The table lists the minimum direct gap, ionisation energy and electron affinity of 18 films that contain gallium, as calculated with PBE in GPAW 26.7.0. Prior to these calculations, all structures were relaxed using PBEsol.

| crystal | crystal structure | film | minimum direct gap (eV) | ionisation energy (eV) | electron affinity (eV) |
|---|---|---|---|---|---|
| ScGa2InO6(10-10) | P-3m1 | 11.5 Å | 2.0 | 6.47 | 4.6 |
| ZnGaPS(11-20) | R3m | 3.8 Å | 2.7 | 5.85 | 3.3 |
| GaN(10-10) | wurtzite | 13.8 Å | 1.8 | 5.72 | 4.0 |
| GaInP2(100) | Pmn2_1 | 4.0 Å | 2.0 | 5.70 | 3.7 |
| Al2GaP3(11-20) | P3m1 | 7.7 Å | 1.5 | 5.66 | 4.3 |
| AlGa2AsP2(010) | Cm | 5.9 Å | 0.7 | 5.37 | 5.0 |
| GaP(110) | zinc blende | 17.3 Å | 1.8 | 5.26 | 4.2 |
| GaInSbP(11-20) | P3m1 | 4.2 Å | 1.5 | 5.24 | 3.8 |
| Ga3AsP2(100) | Imm2 | 7.8 Å | 1.4 | 5.23 | 4.1 |
| Al2GaInS6(010) | Cm | 7.4 Å | 0.7 | 5.21 | 4.5 |
| GaIn2P3(100) | I-4m2 | 6.1 Å | 0.8 | 5.10 | 4.7 |
| GaIn2AsP2(010) | Imm2 | 12.3 Å | 1.0 | 4.97 | 4.0 |
| GaInAsP(010) | Pm | 14.2 Å | 1.1 | 4.95 | 3.9 |
| Ga2SbP(11-20) | P3m1 | 6.1 Å | 0.8 | 4.88 | 4.5 |
| AlGaInAs3(100) | Imm2 | 8.2 Å | 1.2 | 4.87 | 3.9 |
| Ga2InN3(10-10) | – | 8 Å, In at the surface | 0.3 | 4.76 | 4.4 |
| ScGaIn2N4(010) | – | 9 Å, Ga at the surface | 0.5 | 4.61 | 4.3 |
| Ga3Sb2As(100) | I-4m2 | 8.5 Å | 0.5 | 4.55 | 4.1 |

Crystals with a higher ionisation energy tend to have a larger minimum direct gap as well. This tendency is not followed by AlGa2AsP2(010) and AlGaInAs3(100). Although AlGa2AsP2(010) has the higher ionisation energy (5.37 eV against 4.87 eV), its minimum direct gap is smaller (0.7 eV against 1.2 eV).

The ionisation energy of GaP(110) (5.26 eV) is nearly the same as that of Al2GaInS6(010) (5.21 eV), but the minimum direct gap differs clearly: 1.8 eV against 0.7 eV. Among the crystals listed, ZnGaPS(11-20) has the largest minimum direct gap, at 2.7 eV, and Ga2InN3(10-10) the smallest, at 0.3 eV.